Computed values for crystals that contain strontium: density and electronic permittivity

This table lists the density and electronic permittivity of 13 crystals that contain strontium. All values were calculated with PBEsol in the unnamed plane-wave code.

```
crystal	structure	density (g/cm³)	electronic relative permittivity
SrZnF4	Cmc2_1	4.6	2.44
BaSrO2	P4/mmm	5.6	4.09
Sr2MgZnF8	P4/mmm	4.4	2.44
Ba3SrO4	Pm-3m	5.9	4.19
SrF2	P-62m	4.9	2.48
BaSr3CaO5	Cm	5.1	3.98
BaSrZn2O4	Amm2	6.1	4.45
Sr2CaF6	Immm	4.0	2.30
BaSr3O8	Immm	5.1	3.46
Sr2TeS	P4/mmm	4.4	5.58
SrTiO3	R-3	4.7	4.68
Sr2CdSe2F2	P-4m2	5.3	4.98
SrS	rock salt	3.7	4.85
```

Now compare electronic permittivity and density. In this table there is no clear relation between them. In this set, BaSrZn2O4 has the highest density: 6.1 g/cm³. SrS lies at the other end, with 3.7 g/cm³.